Calculations with VASP at the PBEsol level have now been completed for 14 point defects in crystals that contain titanium, and the table gives their outward shift of the neighbours and defect formation energy.

| crystal | crystal structure | defect | mean outward shift of neighbours (Å) | defect formation energy (eV) |
|---|---|---|---|---|
| TiSiO4 | F-43m | Si-on-Ti antisite, cell of 24 atoms | -0.15 | 1.07 |
| Ti2CuW2 | Cm | W vacancy (site 2 of 2), cell of 24 atoms | -0.05 | 2.05 |
| HfTiSi4 | Amm2 | Ti-on-Hf antisite, cell of 30 atoms | -0.04 | 0.09 |
| TiH2 | fluorite | H vacancy, cell of 47 atoms | -0.03 | 0.94 |
| Ti3NbSi4 | Pmmm | Ti-on-Nb antisite, +1% biaxial strain in the (001) plane, cell of 32 atoms | -0.02 | -0.33 |
| TiNbRu2 | Heusler | Nb vacancy, cell of 31 atoms | 0.00 | 1.19 |
| Ti4Pt4SiGe3 | Amm2 | Ge vacancy (site 2 of 2), cell of 23 atoms | 0.03 | 4.04 |
| Sr2TiTaO6 | P4/mmm | O vacancy (next to 2 Ti), cell of 29 atoms | 0.03 | 6.42 |
| ZrTi3C3N | R3m | Zr vacancy, cell of 31 atoms | 0.06 | 6.73 |
| HfTiCN | I-4m2 | C vacancy (next to 4 Hf and 2 Ti), cell of 31 atoms | 0.08 | 1.64 |
| ZrHf2TiN4 | P2/m | Ti vacancy, cell of 31 atoms | 0.10 | 2.66 |
| Ba2ZrTiO6 | Fm-3m | Ti vacancy, cell of 39 atoms | 0.11 | 15.64 |
| SrTiO3 | cubic perovskite | Ti vacancy, cell of 34 atoms | 0.12 | 15.44 |
| PbTiO3 | P4mm | O vacancy (next to 2 Ti), cell of 29 atoms | 0.12 | 4.94 |

The 4 crystals that contain silicon have a mean outward shift of the neighbours of -0.04 Å, and the others one of 0.05 Å. In general, the defect formation energy is higher where the outward shift of the neighbours is larger, with some exceptions. For the Ti-on-Nb antisite in Ti3NbSi4 and the Si-on-Ti antisite in TiSiO4, things go the other way: the Ti-on-Nb antisite in Ti3NbSi4 leads in outward shift of the neighbours with -0.02 Å against -0.15 Å, but its defect formation energy is lower, at -0.33 eV compared with 1.07 eV.